### Crystals that contain gadolinium and their calculated density of states near the Fermi level and net spin moment per atom

Calculations with r2SCAN in the unnamed code provide the density of states near the Fermi level and net spin moment per atom of the 7 crystals that contain gadolinium compiled below. Before these calculations, all structures were relaxed with PBE. The mean atomic mass follows from the formula alone and was not calculated.

| crystal | structure | DOS within 0.2 eV of the Fermi level (states/eV per atom) | net moment per atom (μB) | mean atomic mass (u) |
|---|---|---|---|---|
| KGdRu2S6 | P4/mmm | 0.7 | 0.8 | 59 |
| GdMgHgPt | F-43m | 0.5 | 1.8 | 144 |
| GdZnHgPt | F-43m | 0.5 | 1.8 | 155 |
| GdAgHgPt | F-43m | 0.5 | 1.8 | 165 |
| GdPdRuSi2 | I-4m2 | 0.4 | 1.4 | 84 |
| GdCuAs2 | P4/nmm | 0.2 | 1.7 | 93 |
| GdYAs2 | R-3m | 0.1 | 1.8 | 99 |

KGdRu2S6 has the highest density of states near the Fermi level in the table (0.7 states/eV per atom), and GdYAs2 the lowest density of states near the Fermi level (0.1 states/eV per atom). No clear relation between density of states near the Fermi level and net spin moment per atom is apparent in this table.